## The minimum direct gaps of crystals that contain oxygen

This table gives the minimum direct gaps for 11 crystals that contain oxygen. The values come from calculations with r2SCAN+rVV10, done in VASP. The geometry of each crystal was relaxed beforehand, using r2SCAN. The mean atomic mass depends only on the formula, not on the calculations.

| crystal | structure | minimum direct gap (eV) | mean atomic mass (u) |
|---|---|---|---|
| Na2PHO4 | P2_1 | 5.701 | 17.7 |
| ZrO2 | P4_2/nmc | 4.674 | 41.1 |
| SrZrO3 | I4/mcm | 4.254 | 45.4 |
| CaSn2PbO6 | Pmm2 | 3.069 | 58.1 |
| Ba2TaBiO6 | R-3 | 2.913 | 76.1 |
| Sr2TiSnO6 | P4/mmm | 2.778 | 43.8 |
| Ca2CdGeO5 | Pmm2 | 2.159 | 38.4 |
| TaVAl2O8 | P2 | 2.135 | 34.5 |
| Sr6GeO8 | Fm-3m | 2.128 | 48.4 |
| ZrGe2SnO6 | Fm-3m | 1.889 | 45.1 |
| GaInAg2O4 | P-3m1 | 1.669 | 58.0 |

The minimum direct gap is largest for Na2PHO4, with 5.701 eV. It is smallest for GaInAg2O4, with 1.669 eV. Knowing the minimum direct gap of a crystal here says little about its mean atomic mass. The minimum direct gap averages 2.059 eV over the 3 crystals that contain germanium. Over the rest it averages 3.399 eV.